The following values of mean nearest-neighbour distance and surface energy for 10 films that contain titanium are calculated, not measured. The calculations used PET-OMAD-S as implemented in UPET.

| crystal | crystal structure | film | mean nearest-neighbour distance (Å) | surface energy (J/m²) |
|---|---|---|---|---|
| ZrTiC2(11-20) | R-3m | 8.0 Å | 2.13 | 3.5 |
| TiPtSi(110) | half-Heusler | 6.3 Å | 2.45 | 2.2 |
| Ti3Ga(0001) | P6_3/mmc | 11.5 Å | 2.74 | 1.9 |
| TiGeO4(010) | Cmmm | 6.5 Å | 1.84 | 0.8 |
| TiSi(100) | Cmmm | 3.6 Å | 2.59 | 1.6 |
| HfTiN2(010) | C2/m | 4.6 Å | 2.10 | 3.0 |
| TiCu2(001) | Cmcm | 10.9 Å | 2.53 | 1.7 |
| TiTaRu2(110) | P4/mmm | 6.6 Å | 2.64 | 2.4 |
| ZrTiN2(110) | P4/mmm | 6.7 Å | 2.14 | 1.3 |
| TiMoN2(11-20) | P6_3/mmc | 7.2 Å | 2.03 | 2.5 |

The surface energy ranges from 0.8 J/m² for TiGeO4(010) to 3.5 J/m² for ZrTiC2(11-20). The mean nearest-neighbour distance and the surface energy do not appear to be related in any consistent way here. ZrTiC2(11-20) and ZrTiN2(110) have almost the same mean nearest-neighbour distance (2.13 Å and 2.14 Å) but clearly different values of surface energy (3.5 J/m² and 1.3 J/m²).